For 10 crystals of space group Pm that contain tellurium, volume per atom and lattice parameter b were calculated with PBE+D3(BJ), using VASP. Calculations of this kind leave open whether all these crystals can be made. Some exist only on paper.

| crystal | volume per atom (Å³) | b (Å) |
|---|---|---|
| WMo3Te4S4 | 20.7 | 3.307 |
| Ti2WMoTe3Se4S | 21.6 | 3.308 |
| Mo4Te5S3 | 21.6 | 3.337 |
| TiMoTe2Se2 | 22.4 | 3.456 |
| Mo4Te5Se3 | 22.8 | 3.374 |
| W2Mo2Te5Se3 | 23.0 | 3.375 |
| Re2WSnTe8 | 25.4 | 3.486 |
| Sb2P2Te3Se3 | 26.6 | 3.911 |
| BiSb2AsTe3Se3 | 28.4 | 4.116 |
| ScBiSb2Te3Se3 | 28.8 | 4.099 |

The volume per atom and the lattice parameter b tend to rise together: a larger volume per atom mostly comes with a larger lattice parameter b. An exception: Mo4Te5Se3 has a larger volume per atom than TiMoTe2Se2 (22.8 Å³ against 22.4 Å³), while its lattice parameter b is smaller (3.374 Å against 3.456 Å). ScBiSb2Te3Se3 has the largest volume per atom in the table, 28.8 Å³, and WMo3Te4S4 the smallest, 20.7 Å³.